### Crystals that contain calcium compared by mean nearest-neighbour distance and band gap

This table covers 7 crystals that contain calcium. The mean nearest-neighbour distance and band gap shown for each were calculated with LDA, with SIESTA as the code.

```
crystal,structure,mean nearest-neighbour distance (Å),band gap (eV)
Ca2GeSnF8,P4mm,2.1549,3.50
CaI2,Pnnm,3.0528,3.09
Ca2SnO4,Pbam,2.1500,2.79
CaH2,fluorite,2.2965,0.00
Ca2NbFeO6,P4/mmm,2.0193,0.00
CaPd2Si2,I4/mmm,2.5398,0.00
CaGe2,CdI2 type,2.6742,0.00
```

For the mean nearest-neighbour distance, the range runs from 2.0193 Å for Ca2NbFeO6 up to 3.0528 Å for CaI2. For this set of crystals, knowing the mean nearest-neighbour distance tells us little about the band gap.